The table lists the basal-plane Drude plasma energy, Debye temperature and c-axis product of resistivity and mean free path of 11 crystals of space group P4/mmm, all calculated with PBEsol in GPAW 26.7.0.

| crystal | basal-plane Drude plasma energy (eV) | elastic Debye temperature (K) | c-axis product of resistivity and mean free path (×10⁻¹⁶ Ω m²) |
|---|---|---|---|
| Ti2CuRu | 4.162 | 408 | 7.9 |
| TaAlCo2 | 4.990 | 436 | 8.3 |
| NbCo2Rh | 4.718 | 541 | 8.8 |
| HfNbC2 | 5.868 | 653 | 9.0 |
| TiTaAl2 | 5.083 | 410 | 10.3 |
| Al2NiRh | 5.341 | 490 | 10.3 |
| AgPd | 7.106 | 276 | 11.6 |
| AlCo2W | 4.790 | 516 | 13.5 |
| Al2PtMo | 4.994 | 354 | 17.5 |
| Ru2SiGe | 6.094 | 459 | 17.8 |
| Al2PtRu | 4.677 | 447 | 17.9 |

HfNbC2 reaches the highest Debye temperature in the table (653 K), while AgPd has the lowest (276 K). Sorting the crystals by c-axis product of resistivity and mean free path gives no recognizable pattern in the Debye temperature.